# Overview of change in volume per atom and distance to the site's neighbours for point defects in crystals that contain aluminium

I've put the change in volume per atom and distance to the site's neighbours of 10 point defects in crystals that contain aluminium into the table below. The figures come from PBE calculations run in VASP.

```json
[
  {"crystal": "Ti5Al2C3", "crystal structure": "R-3m", "defect": "11.1% B", "change in volume (%)": 1.004, "mean distance to neighbours (Å)": 2.1852},
  {"crystal": "AlGa2AsP2", "crystal structure": "Imm2", "defect": "O-doped, cell of 30 atoms", "change in volume (%)": -1.696, "mean distance to neighbours (Å)": 2.2720},
  {"crystal": "Al2HgS4", "crystal structure": "spinel", "defect": "Tl-doped, cell of 28 atoms", "change in volume (%)": 1.918, "mean distance to neighbours (Å)": 2.6362},
  {"crystal": "AlGa2In2As5", "crystal structure": "R3m", "defect": "Cd-doped, cell of 40 atoms", "change in volume (%)": 0.714, "mean distance to neighbours (Å)": 2.6425},
  {"crystal": "AlRu", "crystal structure": "CsCl type", "defect": "12.5% Nb", "change in volume (%)": 2.313, "mean distance to neighbours (Å)": 2.6531},
  {"crystal": "AlP", "crystal structure": "zinc blende", "defect": "Te-doped, cell of 32 atoms", "change in volume (%)": 1.799, "mean distance to neighbours (Å)": 2.7045},
  {"crystal": "Al5Mo", "crystal structure": "R-3c", "defect": "25% W", "change in volume (%)": -0.043, "mean distance to neighbours (Å)": 2.7942},
  {"crystal": "AlIn5Sb6", "crystal structure": "Cm", "defect": "20% Cd", "change in volume (%)": -0.872, "mean distance to neighbours (Å)": 2.8382},
  {"crystal": "Ti2AlGa", "crystal structure": "Pmmm", "defect": "12.5% Ta, +1% biaxial strain in the (001) plane", "change in volume (%)": 0.369, "mean distance to neighbours (Å)": 2.8463},
  {"crystal": "AlIn5As4P2", "crystal structure": "Pm", "defect": "Te-doped, cell of 24 atoms", "change in volume (%)": 3.139, "mean distance to neighbours (Å)": 2.8894}
]
```

The change in volume per atom is largest for Te-doped AlIn5As4P2, at 3.139 %, and smallest for O-doped AlGa2AsP2, at −1.696 %. The change in volume per atom does not follow the distance to the site's neighbours in any clear way in this set. If you take the 3 crystals that contain gallium, their mean change in volume per atom comes to −0.204 %, against 1.323 % for the remainder.